For 7 films that contain nickel, the work function, net spin moment per atom and density of states near the Fermi level were calculated with vdW-DF-cx using SIESTA 5.4.2, and the values are given below. All calculations were performed on structures previously relaxed with PBE.

| crystal | crystal structure | film | work function (eV) | net moment per atom (μB) | DOS within 0.2 eV of the Fermi level (states/eV per atom) |
|---|---|---|---|---|---|
| Fe3Ni2(001) | Immm | 13.3 Å | 3.94 | 1.848 | 0.94 |
| FeNi(11-20) | WC type | 8.8 Å | 4.03 | 1.725 | 1.03 |
| CoNiPt(010) | Imm2 | 7.3 Å | 4.81 | 0.989 | 1.44 |
| Ni3Pt2(001) | C2/m | 4.2 Å | 4.62 | 0.669 | 1.88 |
| Ni2Pd(11-20) | P-3m1 | 5.3 Å | 4.44 | 0.604 | 2.00 |
| NiPd(100) | Pmmn | 5.4 Å | 4.53 | 0.562 | 1.97 |
| NiPt(11-20) | WC type | 8.2 Å | 5.00 | 0.558 | 1.70 |

Crystals with a larger net spin moment per atom tend to have a lower density of states near the Fermi level. One exception is given by Ni2Pd(11-20), whose net spin moment per atom (0.604 μB) is larger than that of NiPt(11-20) (0.558 μB) while its density of states near the Fermi level (2.00 states/eV per atom) is higher than that of NiPt(11-20) (1.70 states/eV per atom). The largest net spin moment per atom in the table is found for Fe3Ni2(001) (1.848 μB), the smallest for NiPt(11-20) (0.558 μB).